**Crystals that contain carbon and their band gaps**

Below, the table shows the band gaps of 10 crystals that contain carbon, as we calculate them with LDA in PySCF. Before these calculations, we relax the crystal structures with PBEsol. Unlike the other columns, the mean atomic mass is not a calculated result but follows from the formula.

| crystal | structure | mean atomic mass (u) | band gap (eV) |
|---|---|---|---|
| NdRh3C | Pm-3m | 93.0 | 0.000 |
| GeSn2C | Pmm2 | 80.5 | 0.000 |
| TiCr3Al2C2 | P3m1 | 35.2 | 0.000 |
| Si3C | P3m1 | 24.1 | 0.000 |
| GdC2 | I4/mmm | 60.4 | 0.000 |
| TiSiC2 | R3m | 25.0 | 1.207 |
| GeSiC2 | P-4m2 | 31.2 | 1.632 |
| GeC | zinc blende | 42.3 | 1.765 |
| SiC | wurtzite | 20.0 | 2.258 |
| SiC7 | P-43m | 14.0 | 2.755 |

The mean atomic mass and the band gap mostly move in opposite directions: a higher mean atomic mass usually comes with a smaller band gap. GeC does not follow this trend. Its mean atomic mass is higher than that of Si3C (42.3 u against 24.1 u), but its band gap is larger (1.765 eV against 0.000 eV). If we split the table, the 5 crystals that contain silicon reach a mean band gap of 1.570 eV, and the rest reach 0.353 eV.